## Calculated maximum gap near the Fermi level, maximum atomic spin moment, change in volume per atom and distance to the site's neighbours of copper-doped crystals

Below are 8 copper-doped crystals. Their maximum gap near the Fermi level, maximum atomic spin moment, change in volume per atom and distance to the site's neighbours come from calculations with PBE in the unnamed plane-wave code.

```
crystal    crystal structure                      defect  max. gap near the Fermi level (eV)  max. spin moment of an atom (μB)  change in volume (%)  mean distance to neighbours (Å)
MgHfSi2O7                 C2  Cu-doped, cell of 44 atoms                                 3.4                              0.64                 0.329                             2.30
Mg2SiO4               spinel  Cu-doped, cell of 56 atoms                                 3.1                              0.60                 0.172                             2.12
Mg4ZnO5                 R-3m  Cu-doped, cell of 40 atoms                                 1.7                              0.61                 0.006                             2.17
Rb2MnS2                 Ibam  Cu-doped, cell of 30 atoms                                 1.0                              4.04                −1.507                             2.41
MgZn2O3                 P3m1  Cu-doped, cell of 36 atoms                                 0.6                              0.59                −0.042                             2.01
Mg2Zn3O5                Imm2  Cu-doped, cell of 30 atoms                                 0.6                              0.57                −0.206                             2.01
MgZnCdO3                P3m1  Cu-doped, cell of 24 atoms                                 0.4                              0.59                 0.466                             2.20
V2Mn2O7                 C2/m  Cu-doped, cell of 33 atoms                                 0.4                              3.68                 3.853                             2.31
```

- Of all the crystals, Cu-doped Rb2MnS2 has the largest maximum atomic spin moment (4.04 μB). Cu-doped Mg2Zn3O5 has the smallest maximum atomic spin moment (0.57 μB).
- The maximum atomic spin moment and the distance to the site's neighbours tend to rise together. A crystal with a larger maximum atomic spin moment usually has a larger distance to the site's neighbours too.
- Cu-doped Mg2SiO4 and Cu-doped MgZnCdO3 go against this trend. The maximum atomic spin moment of Cu-doped Mg2SiO4 is larger (0.60 μB against 0.59 μB). But its distance to the site's neighbours is smaller (2.12 Å against 2.20 Å).
- The 4 crystals that contain zinc have a mean maximum atomic spin moment of 0.59 μB. For the rest, the mean is 2.24 μB.